**Mean nearest-neighbour distance and surface energy of films that contain strontium**

Listed below are the mean nearest-neighbour distance and surface energy of 6 films that contain strontium, as calculated with PET-OMAD-S in UPET.

| crystal | crystal structure | film | mean nearest-neighbour distance (Å) | surface energy (J/m²) |
|---|---|---|---|---|
| SrMg(110) | CsCl type | 11.8 Å | 3.47 | 0.4 |
| SrS(001) | rock salt | 14.8 Å | 2.96 | 0.4 |
| SrSi(001) | Cmcm | 4.1 Å | 2.73 | 0.7 |
| SrAl2Si2(11-20) | P-3m1 | 8.4 Å | 2.60 | 0.9 |
| SrTiO3(100) | I4/mcm | 5.5 Å | 1.95 | 1.0 |
| SrCaO4(100) | I422 | 12.1 Å | 1.81 | 1.0 |

At the top end of the mean nearest-neighbour distance range stands SrMg(110) with 3.47 Å. The bottom end is SrCaO4(100) with 1.81 Å. Across the table, a lower surface energy is mostly found in crystals whose mean nearest-neighbour distance is larger.